# Crystals of space group Pmmm: density, formation energy, density of states near the Fermi level and volume per atom

Listed here are 11 crystals of space group Pmmm with their density, formation energy, density of states near the Fermi level and volume per atom, all calculated at the HSE06 level using the unnamed plane-wave code.

| crystal | density (g/cm³) | formation energy (eV/atom) | DOS within 0.2 eV of the Fermi level (states/eV per atom) | volume per atom (Å³) |
|---|---|---|---|---|
| ZrHf3N4 | 12.2 | -1.7913 | 0.3 | 11.632 |
| Hf3NbN4 | 12.5 | -1.5933 | 0.3 | 11.327 |
| TiTa3C4 | 12.3 | -0.8529 | 0.3 | 10.771 |
| HfTa3C4 | 14.1 | -0.8382 | 0.3 | 11.319 |
| ZrTa3C4 | 12.4 | -0.8280 | 0.3 | 11.404 |
| Al4CoNi2Ir | 8.2 | -0.7472 | 0.2 | 12.084 |
| Ta3MoC4 | 13.2 | -0.5123 | 0.3 | 10.796 |
| CoNiPd4Sn2 | 10.7 | -0.4928 | 0.3 | 15.205 |
| NiAuPd4Sn2 | 12.1 | -0.4763 | 0.3 | 15.808 |
| Al5Ir | 6.0 | -0.3688 | 0.3 | 15.035 |
| TiAl2NiCu4 | 6.7 | -0.1220 | 0.4 | 12.942 |

Crystals with a higher density tend to have a smaller volume per atom. One exception is NiAuPd4Sn2, whose density of 12.1 g/cm³ is higher than the 6.7 g/cm³ of TiAl2NiCu4, whilst its volume per atom, 15.808 Å³, is larger than 12.942 Å³.

Heavier atoms explain it: NiAuPd4Sn2 averages 115 u per atom and TiAl2NiCu4 only 52 u, so NiAuPd4Sn2 is denser in spite of its larger volume per atom. Hf3NbN4 and TiTa3C4 go against the tendency too. Although the density of Hf3NbN4 (12.5 g/cm³) is higher than that of TiTa3C4 (12.3 g/cm³), the volume per atom of Hf3NbN4 (11.327 Å³) is larger than that of TiTa3C4 (10.771 Å³). NiAuPd4Sn2 has the largest volume per atom in the table (15.808 Å³), and TiTa3C4 the smallest volume per atom (10.771 Å³).